Computed formation energy, density and density of states near the Fermi level of crystals that contain tin

For 13 crystals that contain tin, formation energy, density and density of states near the Fermi level were calculated with PBE in VASP. The table sums up what came out. Mean atomic mass is listed for reference only. It comes from the formula, not from the calculations.

```json
[
  {"crystal": "CuSn3O4", "structure": "P4/mmm", "formation energy (eV/atom)": -0.79, "density (g/cm³)": 5.75, "mean atomic mass (u)": 60.46, "DOS within 0.2 eV of the Fermi level (states/eV per atom)": 0.33},
  {"crystal": "La2Sn", "structure": "P6_3/mmc", "formation energy (eV/atom)": -0.60, "density (g/cm³)": 6.81, "mean atomic mass (u)": 132.18, "DOS within 0.2 eV of the Fermi level (states/eV per atom)": 1.75},
  {"crystal": "Li2Y2MgSn", "structure": "P-6m2", "formation energy (eV/atom)": -0.27, "density (g/cm³)": 3.79, "mean atomic mass (u)": 55.78, "DOS within 0.2 eV of the Fermi level (states/eV per atom)": 0.93},
  {"crystal": "SnBi2Se2S", "structure": "Imm2", "formation energy (eV/atom)": -0.22, "density (g/cm³)": 7.33, "mean atomic mass (u)": 121.11, "DOS within 0.2 eV of the Fermi level (states/eV per atom)": 0.47},
  {"crystal": "VCo2Sn", "structure": "Heusler", "formation energy (eV/atom)": -0.08, "density (g/cm³)": 8.76, "mean atomic mass (u)": 71.88, "DOS within 0.2 eV of the Fermi level (states/eV per atom)": 0.93},
  {"crystal": "Mg6ZnSn", "structure": "P4/mmm", "formation energy (eV/atom)": -0.08, "density (g/cm³)": 3.17, "mean atomic mass (u)": 41.24, "DOS within 0.2 eV of the Fermi level (states/eV per atom)": 0.42},
  {"crystal": "NiCuSnBi", "structure": "P3m1", "formation energy (eV/atom)": -0.05, "density (g/cm³)": 9.48, "mean atomic mass (u)": 112.48, "DOS within 0.2 eV of the Fermi level (states/eV per atom)": 0.44},
  {"crystal": "Ni3Cu3Sn2", "structure": "R3m", "formation energy (eV/atom)": -0.05, "density (g/cm³)": 9.11, "mean atomic mass (u)": 75.52, "DOS within 0.2 eV of the Fermi level (states/eV per atom)": 0.48},
  {"crystal": "CuSn", "structure": "NiAs type", "formation energy (eV/atom)": -0.03, "density (g/cm³)": 7.81, "mean atomic mass (u)": 91.13, "DOS within 0.2 eV of the Fermi level (states/eV per atom)": 0.33},
  {"crystal": "In2NiSn", "structure": "P3m1", "formation energy (eV/atom)": 0.04, "density (g/cm³)": 7.39, "mean atomic mass (u)": 101.76, "DOS within 0.2 eV of the Fermi level (states/eV per atom)": 0.53},
  {"crystal": "AuSn3", "structure": "Fm-3m", "formation energy (eV/atom)": 0.05, "density (g/cm³)": 9.15, "mean atomic mass (u)": 138.28, "DOS within 0.2 eV of the Fermi level (states/eV per atom)": 0.47},
  {"crystal": "Ta6SnPb", "structure": "Pm-3", "formation energy (eV/atom)": 0.13, "density (g/cm³)": 15.32, "mean atomic mass (u)": 176.45, "DOS within 0.2 eV of the Fermi level (states/eV per atom)": 1.12},
  {"crystal": "Ge2SnPb3C2", "structure": "P3m1", "formation energy (eV/atom)": 0.84, "density (g/cm³)": 7.93, "mean atomic mass (u)": 113.70, "DOS within 0.2 eV of the Fermi level (states/eV per atom)": 0.35}
]
```

The highest formation energy in the table belongs to Ge2SnPb3C2, at 0.84 eV/atom, and the lowest to CuSn3O4, at -0.79 eV/atom. In most cases a higher formation energy goes along with a higher density. The trend breaks for Ge2SnPb3C2 and NiCuSnBi. With 0.84 eV/atom against -0.05 eV/atom, the formation energy of Ge2SnPb3C2 is higher, while its density of 7.93 g/cm³ is lower than the 9.48 g/cm³ of NiCuSnBi. Likewise, Mg6ZnSn has a higher formation energy than La2Sn (-0.08 eV/atom against -0.60 eV/atom), but a density that is lower (3.17 g/cm³ against 6.81 g/cm³).